Crystals that contain oxygen: densities

This table collects calculated densities for 10 crystals that contain oxygen, obtained with RPBE in VASP. The column for mean atomic mass follows from the formula of each crystal and does not depend on the calculations.

```
crystal    structure  density (g/cm³)  mean atomic mass (u)
Ge2SnO6         C222              3.5                    40
Al2O3            R-3              3.6                    20
MoTeO6          P4cc              4.8                    40
HfTiGe2O8       Immm              6.3                    42
AlFe2BiO6         R3              6.3                    44
HfRuSn2O6     P4/mmm              7.5                    61
BaSrHf2O6      Fm-3m              7.6                    68
ReO3          P6_322              8.1                    59
WMoO4           Cmmm              8.3                    57
WO2         P4_2/mnm             10.4                    72
```

WO2 has the highest density in the table, 10.4 g/cm³, and Ge2SnO6 has the lowest, 3.5 g/cm³. Crystals with a higher mean atomic mass mostly have a higher density as well. The tendency does not hold for HfRuSn2O6 and WMoO4. Although the mean atomic mass of HfRuSn2O6 is higher (61 u against 57 u), its density is lower (7.5 g/cm³ against 8.3 g/cm³). Compared with WMoO4, the crystal HfRuSn2O6 has heavier atoms but still the lower density. Its larger volume per atom, 13.6 Å³ against 11.4 Å³, accounts for this.